For 9 point defects in crystals that contain nitrogen, the density of states near the Fermi level, distance to the site's neighbours and change in volume per atom were calculated with PBE, using Quantum ESPRESSO 7.5. The results are given in the table below.

| crystal | crystal structure | defect | DOS within 0.4 eV of the Fermi level (states/eV per atom) | mean distance to neighbours (Å) | change in volume (%) |
|---|---|---|---|---|---|
| In2AsN | P3m1 | 25% Cd | 0.2 | 2.2291 | -3.020 |
| CrMoN2 | P6_3/mmc | 25% Ti | 0.6 | 2.1363 | -0.605 |
| ScHfCN | R3m | 25% O | 0.1 | 2.3337 | -0.105 |
| MoN | P6_3mc | W-doped, cell of 32 atoms | 0.4 | 2.1682 | 0.091 |
| Hf3Ti2N5 | Immm | 10% C | 0.4 | 2.1739 | 0.734 |
| HfN | NiAs type | F-doped, −3% biaxial strain in the (0001) plane, cell of 36 atoms | 0.3 | 2.3476 | 0.906 |
| WMoN2 | P3m1 | 12.5% In | 0.4 | 2.3756 | 2.083 |
| TiN | rock salt | 6.25% S | 0.4 | 2.3390 | 3.819 |
| Ti2NbCN2 | P3m1 | Se-doped, cell of 24 atoms | 0.4 | 2.4609 | 5.870 |

In most cases, a larger change in volume per atom goes together with a larger distance to the site's neighbours. Comparing W-doped MoN with In2AsN with 25% Cd shows an exception. The change in volume per atom of W-doped MoN is larger (0.091 % against -3.020 %), while its distance to the site's neighbours is smaller (2.1682 Å against 2.2291 Å). The mean change in volume per atom is 3.474 % for the 3 crystals that contain titanium, and -0.108 % for all the others.